The following table gives distance to the site's neighbours, gap between filled and empty levels and substitution energy for each of 8 indium-doped crystals that contain aluminium, as calculated at the PBEsol level in VASP 6.6.1.

```
crystal   crystal structure                      defect  mean distance to neighbours (Å)  gap between filled and empty levels (eV)  substitution energy (eV)
Y2AlGaO6                 R3  In-doped, cell of 40 atoms                            2.226                                     3.642                     4.665
AlGa3O6                  R3  In-doped, cell of 40 atoms                            2.127                                     2.894                     4.366
Al4GaN5                 R3m  In-doped, cell of 40 atoms                            2.081                                     2.565                     1.895
AlTlS2             P6_3/mmc  In-doped, cell of 32 atoms                            2.572                                     0.023                     1.503
Al2CdSO3               R-3m  In-doped, cell of 28 atoms                            2.230                                     0.000                     0.202
GaAlSb2                  Pm  In-doped, cell of 24 atoms                            2.777                                     0.385                     0.172
AlSb            zinc blende  In-doped, cell of 32 atoms                            2.796                                     1.132                     0.110
BaSrAl8                C2/m  In-doped, cell of 30 atoms                            2.773                                     0.000                    -0.059
```

- The gap between filled and empty levels and the substitution energy tend to rise together: a larger gap between filled and empty levels usually comes with a higher substitution energy.
- Not every pair follows the rule. For In-doped AlSb the gap between filled and empty levels is 1.132 eV and for In-doped AlTlS2 it is 0.023 eV, yet the substitution energy of In-doped AlSb (0.110 eV) is lower than that of In-doped AlTlS2 (1.503 eV).
- Among the entries, 4 contain gallium. Their mean gap between filled and empty levels is 2.372 eV, compared with 0.289 eV for the rest.

The defects are treated as neutral. Atoms added or removed are exchanged with the pure elements, and the energies are given on that basis.